Here we have 17 crystals of space group Pmn2_1, and for each one the table lists the lattice parameter a and Debye temperature, which we calculated with PBE in VASP.

```
crystal,a (Å),elastic Debye temperature (K)
GaAlSb2,4.4056,264.76
Al2SbAs,4.2317,324.69
Si2Ge3Sn,4.1088,363.42
In2SeS,4.0890,181.21
LiAgCl2,4.0694,157.25
RuTeSe,3.9393,356.90
Ti2PdPtSi2,3.8060,445.81
Al2SeS,3.7454,290.17
LuHO2,3.4267,422.89
FePCl,3.3014,478.12
ZrTiN,3.1764,550.01
GaAlN2,3.1731,728.08
LiAgH2,3.1537,333.35
NiRuSi2,3.0487,566.39
OsAsP,2.9969,474.17
RuAsP,2.9528,534.08
AlHO2,2.8622,1053.28
```

For Debye temperature, the two ends are AlHO2 at 1053.28 K and LiAgCl2 at 157.25 K. Now compare lattice parameter a with Debye temperature: crystals with a larger lattice parameter a mostly have a lower Debye temperature. If you compare Si2Ge3Sn with Al2SeS, it goes against the trend. Si2Ge3Sn has the larger lattice parameter a (4.1088 Å against 3.7454 Å), and still its Debye temperature (363.42 K) is higher than that of Al2SeS (290.17 K). There is another exception in Ti2PdPtSi2 and LiAgH2. Of the two, Ti2PdPtSi2 has the larger lattice parameter a, 3.8060 Å against 3.1537 Å, yet its Debye temperature is higher than that of LiAgH2: 445.81 K compared with 333.35 K. Take the 3 crystals that contain selenium. Their mean Debye temperature is 276.09 K. For the remaining crystals it's 478.31 K.